### Calculated elastic constant C11 and longitudinal speed of sound of crystals of four elements

Listed below are 15 crystals of four elements together with their elastic constant C11 and longitudinal speed of sound, as calculated in MACE at the MACE-MPA-0 level.

```
crystal      structure  C11 (GPa)  longitudinal speed of sound (km/s)
In4SbP2N           R3m      85.16                               4.057
Ga4In4As5P3       P3m1      93.43                               4.418
Li5ZrAs2N       P4/mmm     112.04                               5.801
Ca2LiReO6        Fm-3m     154.94                               5.519
Zr3Al3NiCu2      P-62m     178.70                               5.673
TiAlCuRh         F-43m     184.78                               5.660
HfTiTa2Si4         R3m     206.97                               4.996
Mg3ZnGe2O8        R-3m     278.47                               7.671
TiNbAsC         P4/mmm     315.38                               6.905
Pd3Ir3Si2Ge        P-6     319.83                               4.848
VAlNi2O6            R3     331.20                               7.783
CaHf2PbO6       P4/mmm     332.85                               5.831
K2NbVO6          Fm-3m     337.13                               8.502
Hf6AlSiC4        P-6m2     351.74                               5.678
TiTaNb2C4       P4/mmm     677.74                               8.289
```

As a general trend, a crystal with a higher longitudinal speed of sound tends to have a higher elastic constant C11 too. The trend does not hold for Li5ZrAs2N and Pd3Ir3Si2Ge. Although the longitudinal speed of sound of Li5ZrAs2N is higher (5.801 km/s against 4.848 km/s), its elastic constant C11 of 112.04 GPa is lower than the 319.83 GPa of Pd3Ir3Si2Ge. Compare also Mg3ZnGe2O8 with Hf6AlSiC4. Of the two, Mg3ZnGe2O8 has the higher longitudinal speed of sound, 7.671 km/s as opposed to 5.678 km/s, and yet the lower elastic constant C11, 278.47 GPa as opposed to 351.74 GPa. For the longitudinal speed of sound, the extremes are K2NbVO6 (8.502 km/s) and In4SbP2N (4.057 km/s), the former being the highest and the latter the lowest. These results do not tell us which of the crystals can be made. Some of them exist only on paper.